### Calculated mean nearest-neighbour distance, density and density of states near the Fermi level of crystals that contain copper

For this exercise we take 13 crystals that contain copper and tabulate their mean nearest-neighbour distance, density and density of states near the Fermi level. Every value was calculated with rev-vdW-DF2, using VASP.

| crystal | structure | mean nearest-neighbour distance (Å) | density (g/cm³) | DOS within 0.2 eV of the Fermi level (states/eV per atom) |
|---|---|---|---|---|
| LiCu2P2 | I4/mmm | 2.38 | 4.54 | 0.195 |
| CuPbO2 | P4/nmm | 2.05 | 7.90 | 0.258 |
| LaCu2Si2 | I4/mmm | 2.57 | 6.29 | 0.284 |
| ZnCu3S4 | P4mm | 2.31 | 4.17 | 0.369 |
| CuGeSeS | Pmn2_1 | 2.33 | 4.83 | 0.443 |
| CuO2 | Fmmm | 1.82 | 4.19 | 0.667 |
| Cu2AsCl | P4mm | 2.46 | 5.24 | 0.323 |
| Mg2CuCl2O2 | I4/mmm | 2.22 | 3.40 | 0.127 |
| InCuAg | I4mm | 2.76 | 9.25 | 0.262 |
| Al3NiCuPt | P4mm | 2.56 | 8.32 | 0.303 |
| CuSe | wurtzite | 2.36 | 5.81 | 0.761 |
| Cu2TeS | P4mm | 2.39 | 6.18 | 0.646 |
| ZnCu | NiAs type | 2.59 | 8.32 | 0.315 |

As a general tendency, where the density is higher, the mean nearest-neighbour distance is larger too. This does not hold for every pair. Although the density of CuPbO2 (7.90 g/cm³) is higher than that of LiCu2P2 (4.54 g/cm³), the mean nearest-neighbour distance of CuPbO2 is smaller: 2.05 Å against 2.38 Å. Looking down the mean nearest-neighbour distance column, the values run from 1.82 Å for CuO2 up to 2.76 Å for InCuAg. With densities of 4.17 g/cm³ and 4.19 g/cm³, ZnCu3S4 and CuO2 are close in density. Their mean nearest-neighbour distances, however, are 2.31 Å and 1.82 Å respectively.

These calculations say nothing about whether each crystal can be made, and a number of them exist only on paper.